**Effective hole mass and mean nearest-neighbour distance computed for crystals that contain aluminium**

For 16 crystals that contain aluminium, the effective hole mass and mean nearest-neighbour distance were calculated at the r2SCAN level using VASP. The results are collected in the following table. The mean atomic mass follows from the formula alone and is not computed.

```
crystal              hole mass (mₑ)  mean nearest-neighbour distance (Å)  mean atomic mass (u)
Al3BN4 (Cm)                    0.82                                 1.72                    18
Y3Ta2Al3O14 (C2)               2.53                                 1.85                    42
Al3Ga2InN6 (Cm)                0.76                                 1.91                    35
AlGa5N6 (R3)                   0.50                                 1.92                    38
LaScAl2O6 (Imm2)               1.13                                 1.96                    33
Al2GaIn2N5 (I-4m2)             0.45                                 1.99                    42
Y2Sc2AlN5 (C2/m)               0.43                                 2.18                    36
Al3Ga3As4P2 (P1)               0.23                                 2.40                    54
Al2InAsP2 (P3m1)               0.29                                 2.42                    51
Al5Ga3In4As6P6 (P1)            0.27                                 2.44                    60
Al4SbAs2P (Pmm2)               0.35                                 2.44                    51
Al3SbAs2 (C222)                0.26                                 2.50                    59
Al3Ga2Sb4P (R3m)               0.15                                 2.57                    74
Al3GaInSb5 (Cm)                0.16                                 2.68                    87
Al2In3Sb5 (C2)                 0.11                                 2.72                   101
ZrAl2Ru (F-43m)                0.45                                 2.74                    62
```

As a rule, though not without exception, a crystal with a larger effective hole mass has a lower mean atomic mass. An exception: ZrAl2Ru has a larger effective hole mass than Al2InAsP2 (0.45 mₑ and 0.29 mₑ), but the mean atomic mass of ZrAl2Ru, 62 u, is higher than that of Al2InAsP2, 51 u.